Calculated volume per atom, density and formation energy for 10 crystals that contain lithium. Method: SevenNet-0+D3(BJ). Code: SevenNet 0.13.0. Mean atomic mass was taken from the chemical formula. No calculation involved.

```
crystal,volume per atom (Å³),mean atomic mass (u),density (g/cm³),formation energy (eV/atom)
LiTa2AgO6 (R3),11.6,57,8.202,-2.39
LiSn2BiO6 (P4/mmm),13.2,55,6.888,-1.51
LiLuF4 (I4_1/a),11.5,43,6.233,-3.81
Li2TaNbO6 (R3),10.7,38,5.978,-2.67
Li2GePbSe4 (I-4),26.6,76,4.752,-0.68
LiSbO2 (P3m1),14.4,40,4.646,-1.47
Na3LiTa2Nb2O12 (Cm),16.1,41,4.218,-2.43
Li4SiGe3O10 (P1),12.3,24,3.242,-2.13
Li3PSe2S2 (Fmm2),20.2,34,2.812,-0.89
Li4GeS2O2 (Cmcm),13.8,22,2.626,-1.54
```

Where the volume per atom is larger, the formation energy is mostly higher as well. Not all pairs follow. For Na3LiTa2Nb2O12, volume per atom is 16.1 Å³ and formation energy is −2.43 eV/atom. For LiSn2BiO6, volume per atom is 13.2 Å³ and formation energy is −1.51 eV/atom. So the larger volume per atom comes with the lower formation energy here. LiTa2AgO6 and LiLuF4 barely differ in volume per atom (11.6 Å³, 11.5 Å³). In formation energy they are well apart (−2.39 eV/atom, −3.81 eV/atom).

A calculation like this does not prove a crystal can be made. Some entries here are paper crystals only.